## Band gap and effective hole mass for a set of crystals that contain oxygen

For this exercise we computed the band gap and effective hole mass of 6 crystals that contain oxygen with PBEsol, using Quantum ESPRESSO 7.5, and collected the results in the following table. Before these calculations, all structures were relaxed with a different method, PBE.

<table>
<tr><th>crystal</th><th>structure</th><th>band gap (eV)</th><th>hole mass (mₑ)</th></tr>
<tr><td>Hf2SiSnO8</td><td>I-4m2</td><td>3.301</td><td>3.5</td></tr>
<tr><td>BaLaGaO4</td><td>I4mm</td><td>3.030</td><td>1.6</td></tr>
<tr><td>ZrTiO4</td><td>P-42_1m</td><td>2.260</td><td>2.5</td></tr>
<tr><td>ZrTiPb2O6</td><td>P4mm</td><td>1.796</td><td>0.6</td></tr>
<tr><td>InGaZnO4</td><td>R3m</td><td>1.031</td><td>1.0</td></tr>
<tr><td>NbBiO4</td><td>P-4m2</td><td>0.502</td><td>0.7</td></tr>
</table>

Of all the crystals here, Hf2SiSnO8 has the largest band gap (3.301 eV), while NbBiO4 has the smallest (0.502 eV). Crystals with a larger effective hole mass tend to have a larger band gap as well. Contrary to this tendency, ZrTiO4 has a larger effective hole mass than BaLaGaO4 (2.5 mₑ against 1.6 mₑ), while its band gap is smaller (2.260 eV against 3.030 eV).